### Table of effective electron mass, density and volume per atom for crystals of space group P3m1

For 15 crystals of space group P3m1, the effective electron mass, density and volume per atom were calculated with PBEsol using VASP 6.6.1, and the results are given below.

\begin{tabular}{lrrr}
\hline
crystal & electron mass (mₑ) & density (g/cm³) & volume per atom (Å³) \\
\hline
La5ScO9 & 1.7 & 6.465 & 15.127 \\
MgZnCd2Te4 & 0.1 & 5.270 & 32.493 \\
Mg3HgS4 & 0.2 & 3.586 & 23.257 \\
CdPbTe2 & 0.3 & 6.043 & 39.485 \\
CsRb3CuIrC4 & 0.4 & 4.404 & 26.137 \\
MgZnCd2Se2S2 & 0.1 & 4.549 & 24.484 \\
AlGa5N6 & 0.2 & 5.673 & 11.212 \\
Be2Cd4Se3S3 & 0.1 & 4.896 & 22.631 \\
GaB2As2P & 0.3 & 4.836 & 15.575 \\
Zn8SeS7 & 0.2 & 4.371 & 19.622 \\
Hf2Si3C5 & 0.7 & 6.697 & 12.430 \\
SiGe & 0.3 & 3.925 & 21.306 \\
MgCd3TeSe3 & 0.1 & 5.134 & 29.356 \\
MgZn5Te3Se3 & 0.1 & 5.186 & 25.907 \\
Al3Ga5N8 & 0.2 & 5.098 & 11.027 \\
\hline
\end{tabular}

The data give no sign of a clear connection between effective electron mass and density. The 4 crystals that contain sulfur have a mean density of 4.351 g/cm³, the others a mean of 5.339 g/cm³. The density ranges from 3.586 g/cm³ for Mg3HgS4 to 6.697 g/cm³ for Hf2Si3C5.